## Calculated density of states near the Fermi level, density and volume per atom for crystals that contain ruthenium

Here we have 13 crystals that contain ruthenium, and for each one the table lists the density of states near the Fermi level, density and volume per atom, which we calculated with MS2 in GPAW.

```
crystal,structure,DOS within 0.2 eV of the Fermi level (states/eV per atom),density (g/cm³),volume per atom (Å³)
RuWCN,Pmm2,0.6,12.9,10.0
RuSi,CsCl type,0.1,8.6,12.4
Al2NiRu,Heusler,0.4,7.1,12.5
Ni3RuSi2Ge2,Pm,0.2,7.7,12.8
LiGa2Ru,Heusler,0.4,7.6,13.5
TiRu,CsCl type,0.2,8.6,14.4
PtRu,CsCl type,1.3,17.0,14.5
CuRu2,fluorite,1.4,10.1,14.5
RuSi2,fluorite,0.7,5.8,15.1
TaRu,CsCl type,1.5,15.1,15.5
HfRu,CsCl type,0.2,14.0,16.6
Al2Ru,P4/mmm,0.4,5.1,16.7
ZrRu,CsCl type,0.3,9.3,17.1
```

Among these crystals, ZrRu has the largest volume per atom, 17.1 Å³, while RuWCN has the smallest, 10.0 Å³. For density of states near the Fermi level and volume per atom, there's no clear pattern across the table. If we go down the group in the series TiRu 14.4 Å³, ZrRu 17.1 Å³, HfRu 16.6 Å³, the volume per atom changes direction along the way.